We calculate maximum shift of a host atom and defect formation energy for 14 point defects in crystals that contain aluminium with SevenNet-0, running SevenNet, and list the results below.

```json
[
  {"crystal": "TiAl4Ni", "crystal structure": "Amm2", "defect": "Al-on-Ni antisite, cell of 36 atoms", "max. shift of a host atom (Å)": 0.358, "defect formation energy (eV)": 0.63},
  {"crystal": "Al4GaAsP4", "crystal structure": "Cm", "defect": "Al vacancy (site 4 of 4), cell of 29 atoms", "max. shift of a host atom (Å)": 0.355, "defect formation energy (eV)": 3.08},
  {"crystal": "GaAlP2", "crystal structure": "P3m1", "defect": "Ga vacancy, cell of 35 atoms", "max. shift of a host atom (Å)": 0.304, "defect formation energy (eV)": 2.92},
  {"crystal": "LiAl5O8", "crystal structure": "Pmna", "defect": "Al vacancy (site 3 of 3), cell of 27 atoms", "max. shift of a host atom (Å)": 0.300, "defect formation energy (eV)": 11.51},
  {"crystal": "AlIn2P3", "crystal structure": "P3m1", "defect": "F interstitial, cell of 25 atoms", "max. shift of a host atom (Å)": 0.261, "defect formation energy (eV)": -2.72},
  {"crystal": "NaAlSi", "crystal structure": "P4/nmm", "defect": "Na-on-Al antisite, cell of 24 atoms", "max. shift of a host atom (Å)": 0.220, "defect formation energy (eV)": 1.29},
  {"crystal": "Al2O3", "crystal structure": "C2/m", "defect": "H interstitial, cell of 61 atoms", "max. shift of a host atom (Å)": 0.185, "defect formation energy (eV)": 0.81},
  {"crystal": "AlIn2N3", "crystal structure": "Cm", "defect": "In vacancy (site 3 of 4), cell of 35 atoms", "max. shift of a host atom (Å)": 0.172, "defect formation energy (eV)": 5.39},
  {"crystal": "Al2SbAs", "crystal structure": "P-4m2", "defect": "Sb-on-As antisite, cell of 32 atoms", "max. shift of a host atom (Å)": 0.163, "defect formation energy (eV)": 0.62},
  {"crystal": "AlFe2B2", "crystal structure": "Cmmm", "defect": "Fe-on-Al antisite, cell of 25 atoms", "max. shift of a host atom (Å)": 0.128, "defect formation energy (eV)": 0.33},
  {"crystal": "Al2Cu", "crystal structure": "P-3m1", "defect": "C interstitial, cell of 28 atoms", "max. shift of a host atom (Å)": 0.072, "defect formation energy (eV)": 1.01},
  {"crystal": "AlSb", "crystal structure": "zinc blende", "defect": "Al interstitial, cell of 55 atoms", "max. shift of a host atom (Å)": 0.070, "defect formation energy (eV)": 1.71},
  {"crystal": "Al2Ru", "crystal structure": "Fddd", "defect": "Al-on-Ru antisite, cell of 24 atoms", "max. shift of a host atom (Å)": 0.067, "defect formation energy (eV)": 3.18},
  {"crystal": "Al3Ga2InN6", "crystal structure": "P3m1", "defect": "Ga-on-Al antisite (site 1 of 3), cell of 36 atoms", "max. shift of a host atom (Å)": 0.058, "defect formation energy (eV)": 1.79}
]
```

The Al-on-Ni antisite in TiAl4Ni has the largest maximum shift of a host atom in the table, at 0.358 Å, and the Ga-on-Al antisite in Al3Ga2InN6 the smallest, at 0.058 Å. Comparing the maximum shift of a host atom with the defect formation energy across the table reveals no clear pattern. The defects are neutral, and their energies refer to atoms exchanged with the pure elements.